Results for crystals with the Heusler structure that contain gold: lattice parameter a, Fermi velocity, minimum optical phonon frequency and maximum zone-centre phonon frequency without LO shift

We calculate lattice parameter a, Fermi velocity, minimum optical phonon frequency and maximum zone-centre phonon frequency without LO shift for 13 crystals with the Heusler structure that contain gold with PBEsol, running VASP 6.6.1, and list the results below.

```
crystal  a (Å)  mean Fermi velocity (×10⁵ m/s)  min. optical phonon at Γ (cm⁻¹)  max. phonon at Γ, no LO shift (cm⁻¹)
Zn2AgAu   6.24                            14.3                            99.89                                 155.7
MgZn2Au   6.28                            13.9                           112.50                                 250.0
Zn2CuAu   6.07                            13.7                           104.58                                 171.5
CdAg2Au   6.53                            13.6                           100.12                                 149.9
AlCu2Au   6.01                            12.5                           154.12                                 240.8
Ag2AuSn   6.66                            11.1                            83.16                                 130.4
Li2AgAu   6.15                             9.8                            88.01                                 402.9
CuAu2Sn   6.51                             9.2                            79.92                                 129.1
YTlAu2    6.96                             8.7                            70.00                                 131.7
Zn2NiAu   6.00                             8.3                           115.19                                 188.7
HfGaAu2   6.54                             8.0                            88.53                                 121.1
MnAu2Sn   6.60                             7.8                            79.87                                 130.9
TiGaAu2   6.38                             4.2                            87.07                                 163.0
```

The minimum optical phonon frequency and the lattice parameter a tend to move in opposite directions: a higher minimum optical phonon frequency usually comes with a smaller lattice parameter a. Not every pair follows the pattern. For CdAg2Au and Li2AgAu, the minimum optical phonon frequencies are 100.12 cm⁻¹ and 88.01 cm⁻¹, so CdAg2Au has the higher minimum optical phonon frequency, yet the lattice parameters a are 6.53 Å and 6.15 Å, and the lattice parameter a of CdAg2Au is the larger one. One more counterexample comes from HfGaAu2 and CuAu2Sn. For minimum optical phonon frequency, we get 88.53 cm⁻¹ for HfGaAu2 and 79.92 cm⁻¹ for CuAu2Sn. For lattice parameter a, we get 6.54 Å for HfGaAu2 and 6.51 Å for CuAu2Sn. So HfGaAu2 has the higher minimum optical phonon frequency but the larger lattice parameter a. For the lattice parameter a, YTlAu2 leads the table with 6.96 Å, and Zn2NiAu comes last with 6.00 Å.